Table of electron affinity, ionisation energy and minimum direct gap for films that contain zinc

Using GPAW 26.7.0 with HSE06@PBE, I obtained electron affinity, ionisation energy and minimum direct gap for 13 films that contain zinc. These are listed in the table. The geometries had been relaxed with r2SCAN before I ran these calculations.

```
crystal,crystal structure,film,electron affinity (eV),ionisation energy (eV),minimum direct gap (eV)
Zn2CdO3(100),Cmc2_1,10.1 Å,5.3,7.687,2.358
ZnCdSe2(010),Pmc2_1,14.4 Å,4.1,6.174,2.086
CdZnS2(11-20),R3m,7.9 Å,3.8,6.776,2.988
ZnCdTeSe(11-20),R3m,6.4 Å,3.7,5.964,2.310
ZnSe(10-10),wurtzite,10.5 Å,3.6,6.338,2.693
Zn5HgTe6(010),Cm,6.5 Å,3.4,5.621,2.347
Zn4TeSe2S(100),I-42m,5.7 Å,3.3,6.406,3.070
ZnBeHgTe3(010),Cm,8.5 Å,3.3,5.605,2.337
ZnPbS2(11-20),R3m,3.9 Å,3.0,5.921,2.884
MgZn2Te3(100),Imm2,8.7 Å,3.0,5.895,2.869
ZnS(110),zinc blende,3.8 Å,2.9,6.945,4.000
MgZn4S5(100),Imm2,3.8 Å,2.9,7.064,4.137
Na4ZnCdS4(001),I222,21.8 Å,2.4,5.546,3.096
```

In most cases a larger minimum direct gap goes along with a smaller electron affinity. CdZnS2(11-20) and ZnBeHgTe3(010) are an exception. CdZnS2(11-20) has the larger minimum direct gap (2.988 eV against 2.337 eV). Yet its electron affinity is larger, at 3.8 eV against 3.3 eV.